Calculated mean nearest-neighbour distance, density and formation energy of crystals of three elements

For 8 crystals of three elements, mean nearest-neighbour distance, density and formation energy were computed. The method was PBEsol, and the program was VASP. The table shows the results.

| crystal | structure | mean nearest-neighbour distance (Å) | density (g/cm³) | formation energy (eV/atom) |
|---|---|---|---|---|
| Th2MnN3 | Immm | 2.12 | 11.2 | -1.5213 |
| TiPb3O6 | P4/mmm | 2.14 | 9.3 | -1.6002 |
| SrCo2As2 | I4/mmm | 2.48 | 6.8 | -0.6478 |
| LaAlO3 | P-3m1 | 2.12 | 5.7 | -2.7924 |
| Ta4S5O5 | P-1 | 2.06 | 4.9 | -1.5911 |
| KCoSe2 | C2/c | 2.52 | 4.4 | -0.5709 |
| Al6CoNi | P-6m2 | 2.42 | 4.2 | -0.3506 |
| NaGaSi | P4/nmm | 2.75 | 3.3 | -0.0456 |

The mean nearest-neighbour distance is largest for NaGaSi (2.75 Å) and smallest for Ta4S5O5 (2.06 Å). Crystals with a larger mean nearest-neighbour distance mostly have a higher formation energy as well. TiPb3O6 and Th2MnN3 break the trend. The mean nearest-neighbour distance is larger for TiPb3O6 (2.14 Å) than for Th2MnN3 (2.12 Å). The formation energy is lower for TiPb3O6 (-1.6002 eV/atom) than for Th2MnN3 (-1.5213 eV/atom). TiPb3O6 and LaAlO3 have nearly the same mean nearest-neighbour distance, 2.14 Å and 2.12 Å. Their formation energy differs clearly: -1.6002 eV/atom against -2.7924 eV/atom.